### Status of the defect formation energy, maximum shift of a host atom and outward shift of the neighbours calculations for point defects in crystals that contain aluminium

So far I have finished 14 point defects in crystals that contain aluminium. The table shows their defect formation energy, maximum shift of a host atom and outward shift of the neighbours, all calculated with r2SCAN in the unnamed code.

```
crystal        crystal structure                                              defect  defect formation energy (eV)  max. shift of a host atom (Å)  mean outward shift of neighbours (Å)
Al4In3As7                    R3m          As vacancy (site 4 of 7), cell of 41 atoms                         4.016                           0.92                                −0.153
Ti2AlCuO6                     R3           O vacancy (site 1 of 2), cell of 39 atoms                         5.346                           0.84                                −0.180
Cs3AlF6                    Fm-3m                        Al vacancy, cell of 39 atoms                        17.898                           0.40                                 0.400
AlAgTe2                     R-3m                        Te vacancy, cell of 51 atoms                         1.000                           0.30                                 0.184
Zn3Al2Pt3                     Pm  Pt-on-Al antisite (13-fold site), cell of 32 atoms                         0.830                           0.29                                 0.021
AlIn2N3                       Cm           N vacancy (site 3 of 6), cell of 23 atoms                         3.343                           0.26                                 0.050
AlCu3Ag3Sn                    Pm   Al-on-Cu antisite (site 3 of 3), cell of 32 atoms                        −0.075                           0.19                                 0.025
CaAl8Au4Si                  P4mm          Au vacancy (site 3 of 4), cell of 27 atoms                         3.176                           0.12                                −0.112
Y3Sc2Al3O12                Ia-3d                  Y-on-Sc antisite, cell of 80 atoms                         0.662                           0.12                                 0.111
ScAl2InN4                   P3m1                 In-on-Sc antisite, cell of 32 atoms                         3.728                           0.10                                 0.052
Al3InN4                     P3m1           N vacancy (site 3 of 4), cell of 31 atoms                         5.979                           0.08                                 0.002
Sc8Al2GaInN12                P-1           N vacancy (site 6 of 6), cell of 23 atoms                         4.729                           0.07                                 0.060
Ti6AlSiC4                  P-6m2                        Al vacancy, cell of 47 atoms                         3.069                           0.06                                 0.005
TiAlRu2                   P4/mmm                 Ru-on-Al antisite, cell of 32 atoms                         2.672                           0.06                                −0.010
```

As far as these results go, there is no clear link between maximum shift of a host atom and defect formation energy. All defects I consider are neutral. Their energies refer to atoms exchanged with the pure elements.